Films with (11-20) faces that contain oxygen: calculated minimum direct gap, surface energy, electron affinity and ionisation energy

Calculations with HSE06 in VASP 6.6.1 provided the minimum direct gap, surface energy, electron affinity and ionisation energy of the 11 films with (11-20) faces that contain oxygen listed here.

| crystal | crystal structure | film | minimum direct gap (eV) | surface energy (J/m²) | electron affinity (eV) | ionisation energy (eV) |
|---|---|---|---|---|---|---|
| Mg2ZnCdO4(11-20) | P3m1 | 8.3 Å | 2.89 | 1.0 | 3.4 | 6.343 |
| MgTiO3(11-20) | R3c | 7.6 Å | 4.83 | 1.4 | 3.3 | 8.037 |
| SrGeTeO6(11-20) | P312 | 10.2 Å | 3.66 | 1.2 | 4.3 | 7.952 |
| In2O3(11-20) | R-3c | 11.0 Å | 2.01 | 1.4 | 5.6 | 7.563 |
| SrTa2O6(11-20) | P-31m | 10.6 Å | 5.86 | 0.9 | 2.9 | 8.687 |
| Y2ZnNiO6(11-20) | R-3 | 10.9 Å | 2.09 | 1.1 | 5.3 | 7.319 |
| CaSnO3(11-20) | R-3 | 11.0 Å | 3.97 | 1.2 | 3.3 | 7.293 |
| InBiO3(11-20) | R3c | 11.7 Å | 3.70 | 1.0 | 3.1 | 6.813 |
| CuScO2(11-20) | R-3m | 9.6 Å | 3.66 | 1.1 | 1.4 | 5.061 |
| CdSnO3(11-20) | R3c | 11.1 Å | 2.22 | 1.2 | 5.3 | 7.476 |
| Sr2ScBiO6(11-20) | R-3 | 11.6 Å | 2.88 | 1.1 | 4.0 | 6.902 |

As a tendency, the electron affinity is smaller for the crystals with a larger minimum direct gap. MgTiO3(11-20) does not follow this tendency: its minimum direct gap is larger than that of CuScO2(11-20) (4.83 eV compared with 3.66 eV), yet its electron affinity is larger (3.3 eV compared with 1.4 eV).

InBiO3(11-20) and CuScO2(11-20) have almost the same minimum direct gap (3.70 eV and 3.66 eV) but clearly different electron affinity (3.1 eV and 1.4 eV). Of the crystals listed, SrTa2O6(11-20) has the largest minimum direct gap (5.86 eV) and In2O3(11-20) the smallest (2.01 eV).